# Calculated electron affinity, band gap, interlayer binding energy and layer spacing of sheets that contain sulfur

Listed below are 9 sheets that contain sulfur together with their electron affinity, band gap, interlayer binding energy and layer spacing. All values were calculated with PBE+D3(BJ) using GPAW.

| crystal | form | electron affinity (eV) | band gap (eV) | binding energy of the two layers (J/m²) | layer spacing (Å) |
|---|---|---|---|---|---|
| MoS2 | turned 180°, S over Mo | 4.238 | 1.20 | 0.5024 | 6.060 |
| WS2 | turned 180°, S over a hollow | 3.857 | 1.43 | 0.4877 | 6.145 |
| HfSeS | parallel, S over S | 5.051 | 0.64 | 0.3896 | 5.960 |
| Bi2Se2S | turned 180°, Se over Bi | 5.039 | 0.57 | 0.3693 | 9.540 |
| ZrS2 | turned 180°, S over a deeper S | 5.326 | 1.02 | 0.3627 | 5.817 |
| HfS2 | parallel, S over Hf | 5.279 | 1.05 | 0.3343 | 5.937 |
| SnS2 | turned 180°, S over Sn | 5.271 | 1.46 | 0.3009 | 5.857 |
| PtS2 | turned 180°, S over S | 4.702 | 1.35 | 0.2607 | 6.016 |
| GaS | turned 180°, S over S | 3.854 | 2.24 | 0.1874 | 8.345 |

Crystals with a larger electron affinity tend to have a smaller layer spacing. This does not hold for every pair. Bi2Se2S has a larger electron affinity than MoS2 (5.039 eV against 4.238 eV), but a larger layer spacing (9.540 Å against 6.060 Å). Among the listed crystals, the electron affinity is largest for ZrS2, at 5.326 eV, and smallest for GaS, at 3.854 eV.